This table holds calculated net spin moment per atom and degree of spin polarisation near the Fermi level for 13 crystals of three elements. The calculations used PBEsol as implemented in PySCF 2.15.1.

| crystal | net moment per atom (μB) | degree of spin polarisation (%) |
|---|---|---|
| NbCrS4 (Cmmm) | 0.42 | 30 |
| ZrCo2Sn (Heusler) | 0.50 | 93 |
| TiCrN2 (P4/mmm) | 0.60 | 6 |
| Fe2SbTe (P-6m2) | 0.67 | 30 |
| ZnFe3C (Pm-3m) | 0.83 | 73 |
| Fe2TeSe (P-6m2) | 0.95 | 36 |
| HoNiSb (half-Heusler) | 1.32 | 97 |
| EuAl2Si2 (P-3m1) | 1.39 | 35 |
| EuZn2Sb2 (P-3m1) | 1.40 | 39 |
| TmInFe2 (Heusler) | 1.49 | 78 |
| Dy2CF2 (P-3m1) | 2.05 | 91 |
| EuAgSb (P6_3/mmc) | 2.34 | 70 |
| GdAgGe (P-62m) | 2.35 | 11 |

- Range of the degree of spin polarisation near the Fermi level: from 6 % for TiCrN2 to 97 % for HoNiSb.
- No trend links the net spin moment per atom to the degree of spin polarisation near the Fermi level among the listed crystals.
- The net spin moment per atom of EuAgSb and of GdAgGe is almost equal, 2.34 μB against 2.35 μB. The degree of spin polarisation near the Fermi level is not: 70 % against 11 %.